Films with (110) faces: surface energy and mean nearest-neighbour distance

The table lists surface energy and mean nearest-neighbour distance for 13 films with (110) faces, calculated at the SevenNet-l3i5+D3(BJ) level with SevenNet.

```
crystal          crystal structure    film  surface energy (J/m²)  mean nearest-neighbour distance (Å)
CsRbClF(110)                  P4mm  12.6 Å                    0.2                                 2.86
CaSe(110)                rock salt   8.4 Å                    1.0                                 2.85
AlSb(110)              zinc blende  13.1 Å                    0.7                                 2.65
SrCl2(110)                fluorite  17.1 Å                    0.4                                 2.97
In2Si2O7(110)                 C2/m   5.2 Å                    1.1                                 1.73
ZrPtSn(110)           half-Heusler   9.1 Å                    1.7                                 2.70
RbBr(110)                rock salt  14.9 Å                    0.3                                 3.43
TiO2(110)                 I4_1/amd   4.0 Å                    1.7                                 1.83
MgO(110)                 rock salt   9.0 Å                    2.6                                 2.05
AlN(110)               zinc blende  15.6 Å                    2.7                                 1.87
CuInS2(110)                  I-42d   5.9 Å                    0.6                                 2.29
MgTe(110)              zinc blende  16.1 Å                    0.4                                 2.75
Ca2Ti2MnO8(110)               C2/m  15.6 Å                    1.1                                 1.95
```

The surface energy is highest for AlN(110), at 2.7 J/m², and lowest for CsRbClF(110), at 0.2 J/m². Crystals with a higher surface energy mostly have a smaller mean nearest-neighbour distance. One departure: MgO(110) exceeds In2Si2O7(110) in surface energy (2.6 J/m² against 1.1 J/m²), while its mean nearest-neighbour distance of 2.05 Å is larger than the 1.73 Å of In2Si2O7(110). The mean surface energy is 1.6 J/m² for the 4 crystals that contain oxygen and 0.9 J/m² for all others.